Calculated bulk modulus, elastic constant C13 and density of crystals of space group R32 that contain tin

Listed here are 6 crystals of space group R32 that contain tin with their bulk modulus, elastic constant C13 and density. The values were calculated with PBEsol, using the unnamed plane-wave code.

| crystal | bulk modulus (GPa) | C13 (GPa) | density (g/cm³) |
|---|---|---|---|
| MgSnO3 | 157 | 94 | 5.607 |
| ZnSnO3 | 171 | 111 | 6.768 |
| CdSnO3 | 153 | 102 | 7.199 |
| In5Sn | 45 | 35 | 7.412 |
| Ni5Sn | 202 | 130 | 9.702 |
| Pd5Sn | 188 | 131 | 11.782 |

Of the crystals listed, Pd5Sn has the highest elastic constant C13, at 131 GPa, and In5Sn the lowest, at 35 GPa. A higher bulk modulus generally goes with a higher elastic constant C13 in this table, with some exceptions. Compared with CdSnO3, MgSnO3 has the higher bulk modulus (157 GPa against 153 GPa) and yet the lower elastic constant C13 (94 GPa against 102 GPa).